The table below lists the mean nearest-neighbour distance, density and formation energy of 11 crystals that contain tungsten, calculated with r2SCAN in VASP 6.6.1.

| crystal | mean nearest-neighbour distance (Å) | density (g/cm³) | formation energy (eV/atom) |
|---|---|---|---|
| TaW (P3m1) | 2.7426 | 17.35 | 0.346 |
| WMo2 (Fmmm) | 2.7365 | 13.16 | 0.001 |
| WMo3 (P2/m) | 2.7308 | 12.42 | -0.003 |
| AlW2Mo (Imm2) | 2.6707 | 13.12 | -0.012 |
| WMo2N3 (P-3m1) | 2.1716 | 11.51 | -0.432 |
| TiW2SnS8 (C2/m) | 2.4266 | 5.26 | -0.764 |
| Zr2WMo3N6 (P3m1) | 2.1950 | 9.53 | -0.782 |
| TaNbWP3 (Amm2) | 2.4907 | 9.92 | -0.850 |
| Ta2WN3 (P-6) | 2.0723 | 14.46 | -0.901 |
| VWO4 (P2_1) | 1.9262 | 7.92 | -2.372 |
| TiWO4 (Pmmm) | 1.9666 | 7.50 | -2.625 |

Of the crystals in the table, TaW has the largest mean nearest-neighbour distance (2.7426 Å) and VWO4 the smallest (1.9262 Å). In most cases, a larger mean nearest-neighbour distance is accompanied by a higher formation energy. TaNbWP3 departs from this tendency: its mean nearest-neighbour distance is larger than that of WMo2N3 (2.4907 Å against 2.1716 Å), yet its formation energy is lower (-0.850 eV/atom against -0.432 eV/atom).